Point defects in crystals that contain nitrogen: gap between filled and empty levels and maximum atomic spin moment

The following table contains calculated values: the gap between filled and empty levels and maximum atomic spin moment of 6 point defects in crystals that contain nitrogen, obtained with PBE+D3 in SIESTA 5.4.2. Structural relaxation was carried out beforehand, with r2SCAN.

```
crystal  crystal structure                                      defect  gap between filled and empty levels (eV)  max. spin moment of an atom (μB)
NaNO3                 R-3c                  Hg-doped, cell of 40 atoms                                      0.18                              0.44
MgSnN2                 R3m                   C-doped, cell of 28 atoms                                      0.00                              0.69
Ge2SnN4             P2_1/m  Ge vacancy (site 1 of 2), cell of 27 atoms                                      0.00                              0.90
SiGe5N8                 Pm   N vacancy (site 1 of 8), cell of 27 atoms                                      0.00                              0.23
Si3N4               P6_3/m                   C-doped, cell of 28 atoms                                      0.52                              0.70
Li2PNO2             Cmc2_1                 N vacancy, cell of 47 atoms                                      0.61                              0.29
```

For this set, the gap between filled and empty levels and the maximum atomic spin moment appear to be unrelated.